# Crystals of space group P2/m: formation energy and mean nearest-neighbour distance

Listed below are 17 crystals of space group P2/m with their formation energy and mean nearest-neighbour distance. The values were calculated in VASP at the PBEsol level. No calculation was needed for the mean atomic mass, which followed from the formula.

| crystal | formation energy (eV/atom) | mean nearest-neighbour distance (Å) | mean atomic mass (u) |
|---|---|---|---|
| NaLaMg4As4 | -0.826 | 2.72 | 56 |
| ZrHf5N6 | -1.982 | 2.24 | 89 |
| TiTa2VC4 | -0.703 | 2.15 | 64 |
| Hf3SnO8 | -3.167 | 2.07 | 65 |
| WMo3O8 | -2.011 | 1.95 | 50 |
| ZrTi2N3 | -1.898 | 2.14 | 38 |
| Zr2HfNbO8 | -3.264 | 2.16 | 48 |
| CaHfCd4Sb4 | -0.186 | 2.92 | 116 |
| VCuI2F | -0.775 | 2.41 | 77 |
| Ge2Sn4Te3Se3 | -0.282 | 2.94 | 103 |
| Mg3CdF8 | -3.183 | 2.01 | 28 |
| ZrSiGe2O8 | -2.381 | 1.87 | 33 |
| Sc3AlInN5 | -1.412 | 2.18 | 35 |
| ZnReS4 | -0.317 | 2.29 | 63 |
| Ge3TeSe2 | -0.167 | 2.82 | 84 |
| ZrHf2TiN4 | -1.945 | 2.21 | 69 |
| PdPtTe2Se2 | -0.375 | 2.57 | 119 |

The mean nearest-neighbour distance tended to follow the formation energy. Crystals whose formation energy was higher generally showed a larger mean nearest-neighbour distance. One counterexample was TiTa2VC4, whose formation energy of -0.703 eV/atom was higher than that of ZrHf5N6, at -1.982 eV/atom. Its mean nearest-neighbour distance, 2.15 Å, was nevertheless smaller than the 2.24 Å found for ZrHf5N6. The values for WMo3O8 and Zr2HfNbO8 did not follow the tendency either. The formation energy was -2.011 eV/atom for WMo3O8 and -3.264 eV/atom for Zr2HfNbO8, so it was higher for WMo3O8, and yet the mean nearest-neighbour distance of WMo3O8, at 1.95 Å, was smaller than the 2.16 Å of Zr2HfNbO8. The largest mean nearest-neighbour distance in the table, 2.94 Å, was found for Ge2Sn4Te3Se3. The smallest, 1.87 Å, was found for ZrSiGe2O8.